### Table of band gaps for crystals of space group R3m

The table lists the band gaps of 8 crystals of space group R3m, calculated with PW91 in FLEUR MaX-R8.1. Before these calculations, each structure was relaxed with PBE. Mean atomic masses are taken from the formula and were not calculated.

```
crystal    mean atomic mass (u)  band gap (eV)
SnPbTeSe                 133.12            0.3
ZrHf4CN4                  87.32            0.0
TaNbSiC                   78.49            0.0
AlGaSbAs                  73.35            0.2
HfTiC2                    62.59            0.4
Ga2AsP                    61.34            0.7
ZnBe3Se3S                 45.17            2.7
Si3Ge                     39.22            0.6
```

Where the band gap is larger, the mean atomic mass is mostly lower. SnPbTeSe runs against this: its band gap is larger than that of TaNbSiC (0.3 eV against 0.0 eV), but its mean atomic mass is higher (133.12 u against 78.49 u). These results do not establish that each crystal can be made, and some of them exist only on paper.